For this exercise we computed the electron affinity, band gap and ionisation energy of 9 films that contain oxygen with PBE+D3, using GPAW 26.7.0, and collected the results in the following table. The structures entering these calculations come from an earlier relaxation with PBEsol.

\begin{tabular}{lrrrrr}
\hline
crystal & crystal structure & film & electron affinity (eV) & band gap (eV) & ionisation energy (eV) \\
\hline
SiO2(0001) & P3\_221 & 5.5 Å & 4.651 & 3.576 & 8.227 \\
Lu2O3(0001) & P-3m1 & 5.6 Å & 2.870 & 3.433 & 6.303 \\
BiAsO4(001) & I4\_1/a & 8.7 Å & 4.267 & 2.596 & 6.863 \\
GeTe2O6(010) & P2\_1/c & 13.8 Å & 4.011 & 2.427 & 6.438 \\
GaInO3(0001) & R-3 & 9.4 Å & 4.582 & 1.901 & 6.483 \\
CeO2(111) & fluorite & 6.2 Å & 4.305 & 1.895 & 6.200 \\
AgIO4(100) & I-42m & 5.2 Å & 5.533 & 1.143 & 6.676 \\
CdO(110) & zinc blende & 5.4 Å & 4.734 & 0.787 & 5.521 \\
Al3Cu2AgO6(100) & C2/m & 12.9 Å & 5.014 & 0.449 & 5.463 \\
\hline
\end{tabular}

The electron affinity is largest for AgIO4(100), at 5.533 eV, and smallest for Lu2O3(0001), at 2.870 eV. Crystals with a larger band gap tend to have a smaller electron affinity. Not every pair follows the trend. Compare SiO2(0001) and GeTe2O6(010): the band gap is 3.576 eV for SiO2(0001) and 2.427 eV for GeTe2O6(010), while the electron affinity is 4.651 eV and 4.011 eV, so here the electron affinity is larger for the crystal whose band gap is larger.